Screening of point defects in crystals that contain tantalum by maximum shift of a host atom, outward shift of the neighbours and defect formation energy

For this screening we calculated the maximum shift of a host atom, outward shift of the neighbours and defect formation energy of 14 point defects in crystals that contain tantalum using PBE as implemented in Quantum ESPRESSO, and the results are collected in the table.

```
crystal    crystal structure                                              defect  max. shift of a host atom (Å)  mean outward shift of neighbours (Å)  defect formation energy (eV)
TiTaCN                P4/mmm                   C-on-N antisite, cell of 32 atoms                            0.0                                 -0.03                         0.792
Ta5MoN6                P-31m   Mo-on-Ta antisite (site 2 of 3), cell of 36 atoms                            0.0                                  0.01                         0.987
ScTaO4                  Cmmm                 Sc-on-Ta antisite, cell of 24 atoms                            0.1                                  0.10                         3.221
TaN                  WC type                         N vacancy, cell of 35 atoms                            0.0                                  0.01                         4.744
TiTaRu2              Heusler                        Ta vacancy, cell of 31 atoms                            0.1                                  0.01                         1.121
Ba2ScTaO6             P4/mmm          O vacancy (next to 2 Sc), cell of 29 atoms                            0.2                                  0.10                         5.384
Li2TaNbO6                 R3                 Nb-on-Ta antisite, cell of 40 atoms                            0.0                                  0.00                         0.527
Ta6InSn                 Pm-3                 In-on-Ta antisite, cell of 32 atoms                            0.1                                  0.06                         0.409
Na2TaZnO4              P-6m2                        Ta vacancy, cell of 31 atoms                            1.6                                  0.74                         3.163
TaWMoN3                 P3m1  N vacancy (next to 3 Ta and 3 W), cell of 23 atoms                            0.1                                 -0.01                         1.868
TaMoN2                  Pmm2                 Ta-on-Mo antisite, cell of 32 atoms                            0.0                                 -0.01                        -1.561
KTaO3       cubic perovskite                         K vacancy, cell of 34 atoms                            0.0                                  0.02                         4.161
Ta3VO10                 Amm2           O vacancy (site 5 of 6), cell of 27 atoms                            0.5                                  0.48                         4.542
Ta7Nb                  Im-3m                 Ta-on-Nb antisite, cell of 32 atoms                            0.0                                  0.01                         0.026
```

The maximum shift of a host atom and the outward shift of the neighbours follow each other fairly well. A larger maximum shift of a host atom usually means a larger outward shift of the neighbours. An exception to this trend shows up with the N vacancy in TaWMoN3 and the K vacancy in KTaO3. Although the N vacancy in TaWMoN3 has the larger maximum shift of a host atom of the two (0.1 Å against 0.0 Å), its outward shift of the neighbours is smaller, at -0.01 Å against 0.02 Å.

The mean outward shift of the neighbours is 0.24 Å among the 6 crystals that contain oxygen and 0.01 Å among the rest. The outward shift of the neighbours spans from -0.03 Å for the C-on-N antisite in TiTaCN up to 0.74 Å for the Ta vacancy in Na2TaZnO4.

Each defect is neutral, and any atom added or removed is exchanged with its pure element.